**Calculated maximum shift of a host atom, outward shift of the neighbours and defect formation energy of point defects in crystals that contain arsenic**

Listed here are 6 point defects in crystals that contain arsenic together with their maximum shift of a host atom, outward shift of the neighbours and defect formation energy, each calculated with PET-MAD-S 1.6 in UPET.

| crystal | crystal structure | defect | max. shift of a host atom (Å) | mean outward shift of neighbours (Å) | defect formation energy (eV) |
|---|---|---|---|---|---|
| AlIn3SbAs3 | R3m | As-on-In antisite, cell of 32 atoms | 0.1 | −0.04 | 1.750 |
| Al2GaAs2P | P3m1 | Al-on-As antisite (next to 1 Al and 3 Ga), cell of 24 atoms | 0.1 | 0.05 | 3.203 |
| ZrHfSbAs | P6_3mc | Sb vacancy, cell of 31 atoms | 0.1 | 0.11 | 3.539 |
| GaInAsN | R3m | Ga-on-In antisite, cell of 28 atoms | 0.2 | −0.17 | 0.167 |
| AlGa3As2N2 | Cmm2 | Al vacancy, cell of 31 atoms | 0.5 | 0.35 | 2.714 |
| Ag3As | P6_3cm | As vacancy, cell of 23 atoms | 0.5 | −0.16 | 1.003 |

There is a general tendency for the outward shift of the neighbours to be larger in crystals whose defect formation energy is higher. Comparing the Al-on-As antisite in Al2GaAs2P with the Al vacancy in AlGa3As2N2 gives a counterexample. The defect formation energy is higher for the Al-on-As antisite in Al2GaAs2P (3.203 eV against 2.714 eV), while the outward shift of the neighbours is smaller (0.05 Å against 0.35 Å). The highest defect formation energy in the table belongs to the Sb vacancy in ZrHfSbAs, at 3.539 eV. The lowest belongs to the Ga-on-In antisite in GaInAsN, at 0.167 eV. The defects are neutral, and their energies refer to atoms exchanged with the pure elements.